Point defects in crystals that contain niobium: maximum atomic spin moment, defect formation energy and density of states near the Fermi level

For 8 point defects in crystals that contain niobium we now have maximum atomic spin moment, defect formation energy and density of states near the Fermi level, calculated at the PBEsol level in GPAW. They are all in the table.

| crystal | crystal structure | defect | max. spin moment of an atom (μB) | defect formation energy (eV) | DOS within 0.4 eV of the Fermi level (states/eV per atom) |
|---|---|---|---|---|---|
| NbV3O8 | Cmmm | V vacancy (site 1 of 2), cell of 23 atoms | 1.08 | 4.8 | 0.36 |
| TaNbVN3 | P3m1 | V vacancy, cell of 23 atoms | 0.39 | 4.5 | 0.36 |
| Ba2NbFeO6 | P4/mmm | O vacancy (next to 1 Fe and 1 Nb), cell of 29 atoms | 3.43 | 4.0 | 0.24 |
| Ti2NbCo8W | Pmm2 | Ti vacancy (next to 12 Co, 2 Ti and 2 W), cell of 23 atoms | 0.00 | 3.5 | 1.45 |
| NbVO4 | P-42_1m | N interstitial, cell of 25 atoms | 1.50 | 3.2 | 0.38 |
| TiNbCo4 | F-43m | Nb vacancy, cell of 23 atoms | 0.00 | 2.7 | 1.43 |
| NbFeB | P-62m | B vacancy (6-fold site), cell of 26 atoms | 0.32 | 2.0 | 0.53 |
| TaNbCo4 | F-43m | Co-on-Ta antisite, cell of 24 atoms | 1.00 | 0.8 | 1.43 |

Maximum atomic spin moment and density of states near the Fermi level tend to move in opposite directions here: where the maximum atomic spin moment is larger, the density of states near the Fermi level is mostly lower. Compare the N interstitial in NbVO4 with the V vacancy in TaNbVN3: maximum atomic spin moment is 1.50 μB and 0.39 μB, density of states near the Fermi level is 0.38 states/eV per atom and 0.36 states/eV per atom. So the N interstitial in NbVO4 has the larger maximum atomic spin moment but the higher density of states near the Fermi level. The defect energies listed are for neutral defects, with the pure elements as the source and sink of atoms.